This entry recorded the elastic constant C11 and formation energy of 8 crystals that contain nitrogen. All values were calculated at the PBEsol level with VASP 6.6.1.

```
crystal    structure  C11 (GPa)  formation energy (eV/atom)
V6CN2          P-31m      470.2                       -0.95
YScAl2N4         R3m      394.7                       -1.51
Be2CdN2        P-3m1      340.6                       -0.52
ScInN2         I-42d      171.8                       -0.86
Al2InAs2N      I-4m2      148.3                       -0.35
Al4As2PN         R3m      120.0                       -0.44
Sr2N            R-3m       75.1                       -0.64
CuTeCN           R3m       52.2                        0.38
```

The table showed a tendency for crystals of higher formation energy to have a lower elastic constant C11. The tendency did not hold for Al2InAs2N and Sr2N. With a higher formation energy (-0.35 eV/atom against -0.64 eV/atom), Al2InAs2N nevertheless had the higher elastic constant C11 of the two (148.3 GPa against 75.1 GPa). The elastic constant C11 ranged from 52.2 GPa for CuTeCN to 470.2 GPa for V6CN2.